# Calculated surface energy and mean nearest-neighbour distance of films that contain iron

Calculated with SevenNet-0 in SevenNet, the surface energy and mean nearest-neighbour distance of 10 films that contain iron are collected in the table below.

```
crystal        crystal structure    film  surface energy (J/m²)  mean nearest-neighbour distance (Å)
FeSb2(010)                  Pnnm  12.9 Å                    0.9                                2.541
FePd(10-10)            NiAs type   4.6 Å                    1.4                                2.513
FeRh(110)              CsCl type  12.6 Å                    1.4                                2.562
Fe3Pt(111)            Cu3Au type   8.6 Å                    1.4                                2.515
FePt(10-10)                 R-3m   3.9 Å                    1.6                                2.517
Fe3Ni2Pt(100)               Cmmm   3.7 Å                    1.8                                2.430
FeNi(101)                 P4/mmm  16.5 Å                    1.8                                2.479
FeCo(100)                   Cmmm   8.5 Å                    2.7                                2.448
FeMo2(001)                  Fmmm   6.4 Å                    2.8                                2.507
Fe3C(100)                   Pnma  10.0 Å                    2.9                                1.951
```

Where mean nearest-neighbour distance is larger, surface energy is usually lower. Compare FeMo2(001) with Fe3Ni2Pt(100). The mean nearest-neighbour distance of FeMo2(001) is larger (2.507 Å against 2.430 Å), yet its surface energy (2.8 J/m²) is higher than that of Fe3Ni2Pt(100) (1.8 J/m²). Close in mean nearest-neighbour distance (2.515 Å vs. 2.507 Å), Fe3Pt(111) and FeMo2(001) still differ clearly in surface energy: 1.4 J/m² against 2.8 J/m².